Take 8 crystals that contain platinum. Their heat capacity at 300 K and density were worked out with PET-OMAD-S in UPET, and that is what the table shows. The mean atomic mass is just the formula worked out, not something the calculations produce.

```
crystal	structure	isobaric heat capacity at 300 K (J/(K·mol of atoms))	density (g/cm³)	mean atomic mass (u)
Pt3Ru	Cu3Au type	24.4	19.571	171.6
ZnPt6Sn	Fm-3m	25.0	18.430	169.3
NbPt2	Immm	24.5	17.212	161.0
V3Pt	Pm-3n	23.3	10.763	87.0
LiZnPtSn	F-43m	24.0	10.318	96.5
TiPtSi	half-Heusler	22.4	9.035	90.3
Ti2NiPtGe2	P-4m2	23.1	8.569	82.5
LiAl2Pt	Heusler	22.0	7.728	64.0
```

Looking across the table, a higher heat capacity at 300 K tends to come with a higher density. An exception is ZnPt6Sn: its heat capacity at 300 K is higher than that of Pt3Ru (25.0 J/(K·mol of atoms) against 24.4 J/(K·mol of atoms)), yet its density is lower (18.430 g/cm³ against 19.571 g/cm³). If you run down the column, ZnPt6Sn has the highest heat capacity at 300 K at 25.0 J/(K·mol of atoms), and LiAl2Pt has the lowest at 22.0 J/(K·mol of atoms).